The table lists longitudinal speed of sound and shear modulus for 11 crystals of space group Cm that contain phosphorus, calculated with PBEsol in the unnamed code. Not all of these crystals are necessarily makeable, which these calculations cannot show. Some exist only on paper.

```json
[
  {"crystal": "Nb2As3P", "longitudinal speed of sound (km/s)": 6.226, "shear modulus (GPa)": 98.54},
  {"crystal": "GaSb3P4", "longitudinal speed of sound (km/s)": 3.763, "shear modulus (GPa)": 29.01},
  {"crystal": "B3SbAsP", "longitudinal speed of sound (km/s)": 7.601, "shear modulus (GPa)": 119.80},
  {"crystal": "Na4Mg4SbP3", "longitudinal speed of sound (km/s)": 4.676, "shear modulus (GPa)": 15.70},
  {"crystal": "GaIn3P4", "longitudinal speed of sound (km/s)": 5.036, "shear modulus (GPa)": 35.89},
  {"crystal": "Al2InAsP2", "longitudinal speed of sound (km/s)": 5.843, "shear modulus (GPa)": 38.82},
  {"crystal": "Al4SbAsP2", "longitudinal speed of sound (km/s)": 6.141, "shear modulus (GPa)": 38.96},
  {"crystal": "Al4In2Sb4AsP", "longitudinal speed of sound (km/s)": 4.439, "shear modulus (GPa)": 26.78},
  {"crystal": "Ga7AsP6", "longitudinal speed of sound (km/s)": 5.904, "shear modulus (GPa)": 51.62},
  {"crystal": "Ga3SbAsP", "longitudinal speed of sound (km/s)": 4.862, "shear modulus (GPa)": 41.08},
  {"crystal": "Al3SbAsP", "longitudinal speed of sound (km/s)": 5.760, "shear modulus (GPa)": 37.13}
]
```

Crystals with a higher shear modulus mostly have a higher longitudinal speed of sound as well. Compare GaSb3P4 with Na4Mg4SbP3. With 29.01 GPa, GaSb3P4 has the higher shear modulus (against 15.70 GPa), yet its longitudinal speed of sound of 3.763 km/s is lower than the 4.676 km/s of Na4Mg4SbP3. Replacing one element by its heavier group neighbours gives no steady trend in shear modulus: B3SbAsP 119.80 GPa, Al3SbAsP 37.13 GPa, Ga3SbAsP 41.08 GPa.